Elastic constant C44, estimated Vickers hardness and longitudinal speed of sound of crystals that contain aluminium

For 17 crystals that contain aluminium we compute the elastic constant C44, estimated Vickers hardness and longitudinal speed of sound with PET-OMAD-S, using UPET, and collect the results in the table below.

| crystal | C44 (GPa) | estimated Vickers hardness (GPa) | longitudinal speed of sound (km/s) |
|---|---|---|---|
| Al2GaAs3 (I-4m2) | 48.16 | 5.5 | 5.21 |
| AlIn2SbAs2 (I-4m2) | 30.79 | 3.5 | 3.99 |
| AlIn4BAs6 (P3m1) | 23.44 | 3.7 | 4.20 |
| Al3Ga2In2As7 (I-4m2) | 40.63 | 4.7 | 4.67 |
| Al4Ga3As2P5 (R3m) | 36.85 | 6.3 | 6.15 |
| AlGa4Sb5 (I-4m2) | 35.39 | 4.0 | 3.98 |
| Al2InSb3 (I-4m2) | 31.92 | 3.8 | 4.09 |
| AlIn6As7 (I-4m2) | 34.72 | 4.0 | 4.10 |
| Al4AsP3 (P3m1) | 32.68 | 5.9 | 6.97 |
| Al4AsP3 (P-43m) | 53.06 | 6.1 | 6.98 |
| Al2In6AsP7 (P3m1) | 27.38 | 4.8 | 4.96 |
| Al4InSb5 (R3m) | 23.45 | 4.1 | 4.32 |
| Al4SbAs2P (P-42m) | 45.57 | 5.3 | 5.59 |
| AlGaIn4N6 (P3m1) | 50.18 | 9.0 | 5.94 |
| AlGa2Sb3 (I-4m2) | 36.02 | 4.1 | 4.07 |
| Al3Sb2As (I-4m2) | 38.95 | 4.5 | 4.79 |
| AlIn6Sb7 (I-4m2) | 28.96 | 3.3 | 3.66 |

Among these crystals, Al4AsP3 (P-43m) has the highest longitudinal speed of sound, 6.98 km/s, and AlIn6Sb7 the lowest, 3.66 km/s. The table shows a general tendency for the longitudinal speed of sound to rise as the estimated Vickers hardness rises. AlGa2Sb3 and AlIn4BAs6 depart from the trend. With an estimated Vickers hardness of 4.1 GPa, AlGa2Sb3 exceeds AlIn4BAs6 (3.7 GPa), yet the longitudinal speed of sound of AlGa2Sb3, 4.07 km/s, is lower than that of AlIn4BAs6, 4.20 km/s. The tendency fails again for AlGaIn4N6 and Al4AsP3 (P3m1). AlGaIn4N6 has the higher estimated Vickers hardness, 9.0 GPa against 5.9 GPa, while its longitudinal speed of sound of 5.94 km/s remains lower than the 6.97 km/s we find for Al4AsP3 (P3m1). A mean longitudinal speed of sound of 6.13 km/s characterizes the 5 crystals that contain phosphorus, compared with 4.42 km/s for the others.